**Crystals that contain nitrogen: minimum direct gaps**

For 13 crystals that contain nitrogen, we calculated the minimum direct gaps with PBE in SIESTA, and the results are listed in the table. The crystal structures were relaxed beforehand with a different method, PBEsol. The mean atomic mass in the table is not a calculated result. It follows directly from the chemical formula.

<table>
<tr><th>crystal</th><th>structure</th><th>mean atomic mass (u)</th><th>minimum direct gap (eV)</th></tr>
<tr><td>TaN</td><td>I4_1md</td><td>97</td><td>0.874</td></tr>
<tr><td>Si2PbN4</td><td>P2_1/m</td><td>46</td><td>1.073</td></tr>
<tr><td>Al2GaInN4</td><td>P3m1</td><td>37</td><td>1.097</td></tr>
<tr><td>Sc3AlGaN5</td><td>Cm</td><td>30</td><td>1.388</td></tr>
<tr><td>Al2GaInN4</td><td>Pm</td><td>37</td><td>1.799</td></tr>
<tr><td>Ge3N4</td><td>Fd-3m</td><td>39</td><td>2.177</td></tr>
<tr><td>SiGe5N8</td><td>R-3m</td><td>36</td><td>2.179</td></tr>
<tr><td>AlGa2N3</td><td>I-4m2</td><td>35</td><td>2.550</td></tr>
<tr><td>YAl4Ga3N8</td><td>Pm</td><td>32</td><td>2.701</td></tr>
<tr><td>GaAlN2</td><td>R3m</td><td>31</td><td>2.807</td></tr>
<tr><td>Y3ScSi6N8O6</td><td>Cm</td><td>29</td><td>2.945</td></tr>
<tr><td>Si3Ge3N8</td><td>Pm</td><td>30</td><td>3.327</td></tr>
<tr><td>NaLi2Sc3N3Cl3</td><td>Cm</td><td>27</td><td>3.566</td></tr>
</table>

The minimum direct gap runs from 0.874 eV for TaN up to 3.566 eV for NaLi2Sc3N3Cl3. In most cases, going to a crystal with a larger minimum direct gap brings a lower mean atomic mass. The tendency does not hold everywhere. Take AlGa2N3 and Sc3AlGaN5: AlGa2N3 has the larger minimum direct gap, 2.550 eV against 1.388 eV, but its mean atomic mass of 35 u is higher than the 30 u of Sc3AlGaN5. These results do not tell us whether each crystal can be made. Some of them exist only as calculations.